We consider 9 crystals of space group Pmmm that contain indium. Their lattice parameter a, density and density of states near the Fermi level were calculated at the PBEsol level with GPAW 26.7.0 and are listed in the table.

| crystal | a (Å) | density (g/cm³) | DOS within 0.2 eV of the Fermi level (states/eV per atom) |
|---|---|---|---|
| Al2GaInNi4 | 2.8969 | 7.79 | 0.432 |
| InNiCuAg | 3.5348 | 9.87 | 0.424 |
| InCuAgRu | 3.7500 | 10.53 | 0.741 |
| ZnInB4 | 3.1222 | 6.19 | 0.151 |
| InCuAgRh | 3.8213 | 10.55 | 0.233 |
| GaInNi4Sn2 | 3.0559 | 9.38 | 0.330 |
| InCuAgPt | 3.9085 | 12.70 | 0.387 |
| Ga3In5 | 3.2752 | 7.23 | 0.425 |
| InCuAgIr | 3.8211 | 12.93 | 0.272 |

Among these crystals, InCuAgPt has the largest lattice parameter a, 3.9085 Å, and Al2GaInNi4 the smallest, 2.8969 Å. As a rule, though not without exceptions, the crystals with the larger lattice parameters a also show the higher densities. Compared with Al2GaInNi4, ZnInB4 has a larger lattice parameter a (3.1222 Å versus 2.8969 Å) but a density that is lower (6.19 g/cm³ versus 7.79 g/cm³), contrary to the general tendency. Averaged over the 5 crystals that contain copper, the lattice parameter a is 3.7671 Å. For the remaining crystals, the average is 3.0875 Å.